We calculated the volume per atom and density of 10 crystals of space group P4/mmm that contain palladium with PBE, using the unnamed plane-wave code. The results are collected in the table.

```
crystal	volume per atom (Å³)	density (g/cm³)
LiPd2N3	11.7	6.2
Be2Pd	13.0	5.3
PdIr3B	13.5	17.1
Al5Ni2Pd3	13.6	7.0
Al6NiPd5	14.2	7.3
PdRu5Si	14.4	10.5
PdWSi5	15.0	6.8
ZrPd3Ge2	16.7	9.2
PdPt2	22.4	12.3
Zr4PdGe	31.4	4.8
```

In this table, the density and the volume per atom showed no clear relation to each other. We obtained density as mean atomic mass over volume per atom, taking u and Å³ and multiplying by 1.6605 to get g/cm³.